## Crystals of space group C2/m that contain oxygen: calculated volume per atom, formation energy and band gap

We calculated the volume per atom, formation energy and band gap of 19 crystals of space group C2/m that contain oxygen with LDA, using SIESTA, and the results are collected in the table.

| crystal | volume per atom (Å³) | formation energy (eV/atom) | band gap (eV) |
|---|---|---|---|
| MgZn6O7 | 9.3 | -1.919 | 1.6 |
| TaNO | 13.1 | -2.418 | 2.2 |
| HfTi3O8 | 10.6 | -3.727 | 1.9 |
| Sr2HfPbO6 | 13.8 | -3.062 | 2.1 |
| FeHgPd2O4 | 12.4 | -0.874 | 0.0 |
| AlGa2Au3O6 | 11.4 | -1.764 | 0.3 |
| TiO2 | 11.5 | -3.532 | 2.8 |
| NiHgPd2O4 | 12.4 | -0.706 | 0.0 |
| YNbO4 | 14.8 | -3.507 | 3.2 |
| VO2 | 10.8 | -2.816 | 0.0 |
| Sc2AlAg3O6 | 12.3 | -2.562 | 2.0 |
| MgHgPd2O4 | 12.4 | -1.049 | 0.0 |
| Ti2NbVO8 | 10.3 | -3.233 | 0.0 |
| Sr2TiSnO6 | 12.3 | -3.173 | 3.0 |
| Sr2HfSnO6 | 13.1 | -3.355 | 4.1 |
| MgCd6O7 | 12.1 | -1.571 | 0.0 |
| Sr2RuSnO6 | 12.5 | -2.411 | 0.0 |
| HfIrRu2O8 | 10.7 | -1.967 | 0.0 |
| ScAl2Ag3O6 | 11.4 | -2.463 | 1.7 |

The band gap and the formation energy tend to run against each other. Where the band gap is larger, the formation energy is mostly lower. The tendency does not always hold. For TaNO the band gap is 2.2 eV, for Ti2NbVO8 it is 0.0 eV. The formation energy of TaNO is -2.418 eV/atom, which is higher than the -3.233 eV/atom of Ti2NbVO8. A second exception concerns MgZn6O7 and VO2. MgZn6O7 has the larger band gap, 1.6 eV against 0.0 eV, yet its formation energy is higher than that of VO2, -1.919 eV/atom against -2.816 eV/atom.